Calculated effective hole mass and band gap for crystals that contain indium

Below are calculated effective hole mass and band gap for 16 crystals that contain indium. Method: LDA, program: CP2K. All structures come from an earlier relaxation with PBE+D3(BJ). The mean atomic mass column isn't a calculated result. It follows directly from the formula.

| crystal | hole mass (mₑ) | mean atomic mass (u) | band gap (eV) |
|---|---|---|---|
| Al2Ga9InSe3S9 (P31m) | 0.3 | 55.07 | 1.137 |
| AlGa9In2Se3S9 (P31m) | 0.3 | 58.73 | 0.992 |
| GaInS2 (P-3m1) | 0.3 | 62.17 | 0.665 |
| GaInS2 (P6_3mc) | 0.2 | 62.17 | 0.704 |
| Ga3InSeS3 (P3m1) | 0.3 | 62.39 | 0.830 |
| InS (C2/m) | 0.3 | 73.44 | 0.566 |
| GaInSeS (Pm) | 0.2 | 73.89 | 0.450 |
| GaInSeS (R3m) | 0.2 | 73.89 | 0.496 |
| AlGaIn4Se3S3 (Cm) | 0.4 | 74.09 | 1.192 |
| Ga2In2TeS3 (Cm) | 0.2 | 74.11 | 0.486 |
| Ga3InSe3S (P3m1) | 0.2 | 74.12 | 0.540 |
| Ga3In5Se6S2 (P3m1) | 0.1 | 82.58 | 0.296 |
| Ga6In6TeSe9S2 (P31m) | 0.1 | 83.74 | 0.322 |
| In2SeS (P6_3mc) | 0.1 | 85.17 | 0.324 |
| In2SeS (P-3m1) | 0.1 | 85.17 | 0.308 |
| YInTe2Cl2 (Pc) | 0.7 | 88.30 | 1.490 |

The band gap runs from 0.296 eV for Ga3In5Se6S2 up to 1.490 eV for YInTe2Cl2. There is a rough trend. A larger effective hole mass usually comes with a larger band gap. InS and GaInS2 (P6_3mc) go against this. InS has the larger effective hole mass of the two (0.3 mₑ against 0.2 mₑ), yet its band gap is smaller: 0.566 eV against 0.704 eV.

As usual with LDA, the calculated band gaps tend to come out smaller than measured values.